Using FLEUR with PBEsol, I calculated the densities of states near the Fermi level of 9 crystals that contain osmium, as listed below. I used structures that had been relaxed beforehand with PBE. I took the mean atomic mass directly from the formula, as it did not come out of the calculations.

| crystal | DOS within 0.2 eV of the Fermi level (states/eV per atom) | mean atomic mass (u) |
|---|---|---|
| Os3Si (Fm-3m) | 1.39 | 149.69 |
| ZrOs (CsCl type) | 0.20 | 140.73 |
| Zr2CuOs (P4/mmm) | 0.81 | 109.06 |
| Fe5Pt2Os (Cmmm) | 1.22 | 107.45 |
| Zn4GaCdOs2 (R-3m) | 0.39 | 103.01 |
| Y4MgScOs2 (R-3m) | 0.85 | 100.67 |
| Zr2Co3Os (R-3m) | 1.18 | 91.58 |
| Ti2MnOs (Heusler) | 0.67 | 85.23 |
| LiOsO3 (R-3c) | 0.55 | 49.03 |

Os3Si had the highest density of states near the Fermi level in the table (1.39 states/eV per atom), and ZrOs had the lowest density of states near the Fermi level (0.20 states/eV per atom). Plotting the density of states near the Fermi level against the mean atomic mass for these crystals gave no clear pattern.